On the volume per atom and density of crystals of space group I-4

Listed below are the volume per atom and density of 14 crystals of space group I-4, each of them calculated at the HSE06 level with VASP.

| crystal | volume per atom (Å³) | density (g/cm³) |
|---|---|---|
| GaInHgTe4 | 34.11 | 6.227 |
| Zn2InPN4 | 11.56 | 5.974 |
| Zn2GaPN4 | 10.62 | 5.618 |
| GaInCu2Se4 | 23.39 | 5.569 |
| CuAgHgGeS4 | 21.65 | 5.492 |
| InTlAg2S4 | 25.26 | 5.450 |
| GaInCdSiAs4 | 24.68 | 5.255 |
| Be2SiSnSb4 | 26.08 | 5.187 |
| HfSi5N8 | 10.38 | 4.925 |
| Zn2AlPN4 | 10.38 | 4.893 |
| Ga4Ge2SeS | 23.17 | 4.795 |
| Li2AlGaSe4 | 23.28 | 3.802 |
| Ca2SiSnP4 | 24.10 | 3.022 |
| Be2SiGeP4 | 16.91 | 2.978 |

No clear relation between the density and the volume per atom emerges from these results. The relation used here is that density equals mean atomic mass over volume per atom, with the result in g/cm³ obtained by multiplying by 1.6605 when mass is in u and volume in Å³. Whether all of these crystals can be prepared is not something these calculations reveal, and several of them exist so far only on paper.